Crystals that contain zirconium: formation energies

For 12 crystals that contain zirconium, the formation energies were calculated with rVV10 using VASP 6.6.1, and the results are given below. The mean atomic mass was not calculated with the method above. It follows from the chemical formula.

```
crystal    structure  mean atomic mass (u)  formation energy (eV/atom)
ZrIn          P4/nmm                   103                       -0.07
ZrSnTe4         C2/m                   120                       -0.44
Zr2TiWTe8       C2/m                   120                       -0.49
ZrSn3Se8        P2/m                    90                       -0.52
ZrWSe3S        P-3m1                    91                       -0.84
Zr2CS2        I4/mmm                    52                       -0.93
ZrHfSe6          P-1                    93                       -0.99
Zr3WSe6S2       P3m1                    83                       -1.00
ZrHf2VSe8      P-3m1                    94                       -1.10
Zr2TeSe2S       P3m1                    83                       -1.14
Zr2Se3S        P-3m1                    75                       -1.24
ZrPbCl6         Pmma                    64                       -1.45
```

ZrIn has the highest formation energy in the table, -0.07 eV/atom, and ZrPbCl6 has the lowest, -1.45 eV/atom. Crystals with a higher formation energy mostly have a higher mean atomic mass as well. Zr2CS2 and Zr2TeSe2S break the pattern. The formation energy is -0.93 eV/atom for Zr2CS2 and -1.14 eV/atom for Zr2TeSe2S, yet the mean atomic mass of Zr2CS2, 52 u, is lower than the 83 u of Zr2TeSe2S.